For 13 crystals of space group C2, density and maximum atomic spin moment were calculated with PBEsol, using VASP.

| crystal | density (g/cm³) | max. spin moment of an atom (μB) |
|---|---|---|
| Ga2NiSe2S2 | 4.749 | 1.03 |
| CoCuF8 | 3.917 | 1.12 |
| Co6AsP | 8.776 | 1.33 |
| CrSiPb | 8.531 | 2.13 |
| Fe2Cu2Te3S | 6.415 | 2.28 |
| KCrAs2O7 | 3.009 | 2.77 |
| MgZnCo2F10 | 3.908 | 3.10 |
| V2MnCuS7 | 3.460 | 3.11 |
| V2MnCuSe7 | 5.167 | 3.33 |
| V2MnCuTe7 | 6.200 | 3.33 |
| CsLiMn3O6 | 4.720 | 3.42 |
| KLiMn3O6 | 3.983 | 3.54 |
| LiFeAs2O7 | 4.176 | 4.00 |

The density does not follow the maximum atomic spin moment in any clear way here. Mean maximum atomic spin moment: 3.65 μB for the 3 crystals that contain lithium, 2.35 μB for the rest.